Table of volume per atom and density: crystals that contain arsenic

Here we compare 18 crystals that contain arsenic by their volume per atom and density. The values are not measured but calculated, with rVV10 in the unnamed plane-wave code. The mean atomic mass needs no calculation of this kind, since it follows from the formula alone.

```
crystal     structure  volume per atom (Å³)  density (g/cm³)  mean atomic mass (u)
As2Te3           R-3m                  29.6              6.0                 106.5
Sb2As4Te8S       C2/m                  30.2              5.8                 106.4
Ge2As2Te5        P3m1                  29.2              5.9                 103.7
As3PTe6            Cm                  29.4              5.8                 102.1
Ga2AsI             Cm                  29.7              4.8                  85.3
Ga2InAs3        I-4m2                  26.0              5.1                  79.8
GeAs2Te2S2        R3m                  24.8              5.2                  77.4
Sb2As2S3         R-3m                  24.3              4.8                  69.9
InB2As3          Fmm2                  22.2              4.5                  60.2
AlBAs2          P-6m2                  24.6              3.2                  46.9
AlB2As3          P3m1                  17.9              4.2                  45.6
BAs              Fmm2                  19.4              3.7                  42.9
AsP3               Cm                  21.5              3.2                  42.0
Ga2B4AsN5          Cm                  13.4              3.4                  27.3
AsPN2F4            Cm                  14.4              3.0                  26.2
Al2B2AsN3        Pmm2                  14.4              2.8                  24.1
AlB5As2N4        P3m1                  11.3              3.5                  23.9
B6AsN5            R32                  10.9              2.7                  17.5
```

By and large, mean atomic mass and volume per atom rise together in this table, with a higher mean atomic mass usually meaning a larger volume per atom. Compare Ge2As2Te5 with Ga2AsI. The mean atomic mass of Ge2As2Te5 is 103.7 u, that of Ga2AsI 85.3 u, and yet the volume per atom of Ge2As2Te5 (29.2 Å³) is smaller than that of Ga2AsI (29.7 Å³). The comparison of AlB2As3 with AsP3 provides a further case. For AlB2As3 the mean atomic mass is 45.6 u, which is higher than the 42.0 u found for AsP3, and yet the volume per atom of AlB2As3, at 17.9 Å³, is smaller than that of AsP3, at 21.5 Å³. Of all the crystals listed, Sb2As4Te8S has the largest volume per atom (30.2 Å³) and B6AsN5 the smallest (10.9 Å³).

It should be borne in mind that such calculations say nothing about whether each of these crystals can be prepared. Some are known only on paper.